This memo covers 7 films that contain titanium. Their work function and density of states near the Fermi level were calculated with SIESTA 5.4.2 using vdW-DF2, and the results are tabulated below. The geometries used here are those obtained from an earlier relaxation with PBE.

```
crystal            crystal structure    film  work function (eV)  DOS within 0.2 eV of the Fermi level (states/eV per atom)
TiVO4(010)                      Cmmm   9.9 Å                5.76                                                        0.3
TiAl2CoNi2(11-20)               P3m1   4.1 Å                4.38                                                        0.9
TiNiSi2(100)                  Pmn2_1   7.6 Å                4.26                                                        0.5
Ti2CN(11-20)                    R-3m   4.5 Å                3.83                                                        0.4
TiC(110)                   rock salt   6.1 Å                3.75                                                        0.2
TiCo(110)                  CsCl type  12.7 Å                3.75                                                        0.9
Ti2PBr(11-20)                  P-6m2  10.1 Å                3.59                                                        0.9
```

The work function and the density of states near the Fermi level do not appear to be related in any consistent way here. At the top of the range for work function is TiVO4(010), with 5.76 eV. At the bottom is Ti2PBr(11-20), with 3.59 eV.